**Crystals of three elements and their calculated lattice thermal conductivity at 300 K, formation energy and density**

The table below lists the lattice thermal conductivity at 300 K, formation energy and density of 6 crystals of three elements, calculated at the PBEsol level with the unnamed code. The mean atomic mass is not a calculated result but follows directly from the chemical formula.

| crystal | structure | mean atomic mass (u) | lattice thermal conductivity at 300 K (W/(m K)) | formation energy (eV/atom) | density (g/cm³) |
|---|---|---|---|---|---|
| Ga2In5Sb7 | R3m | 112 | 8.1 | -0.0720 | 5.6 |
| GaIn3Sb4 | Pmm2 | 113 | 9.2 | -0.0750 | 5.7 |
| AlGa4Sb5 | R3m | 91 | 25.7 | -0.1187 | 5.3 |
| InCuTe2 | P-4m2 | 108 | 9.1 | -0.2159 | 6.1 |
| Zn5Te2Se3 | R3m | 82 | 9.9 | -0.5351 | 5.5 |
| Cd4TeS3 | P-43m | 84 | 5.5 | -0.5478 | 5.2 |

The formation energy ranges from -0.5478 eV/atom for Cd4TeS3 to -0.0720 eV/atom for Ga2In5Sb7. In general, a higher mean atomic mass goes along with a higher formation energy in this set. Not all pairs follow the trend. For GaIn3Sb4, the mean atomic mass is higher than for Ga2In5Sb7 (113 u against 112 u), while the formation energy of GaIn3Sb4 (-0.0750 eV/atom) is lower than that of Ga2In5Sb7 (-0.0720 eV/atom).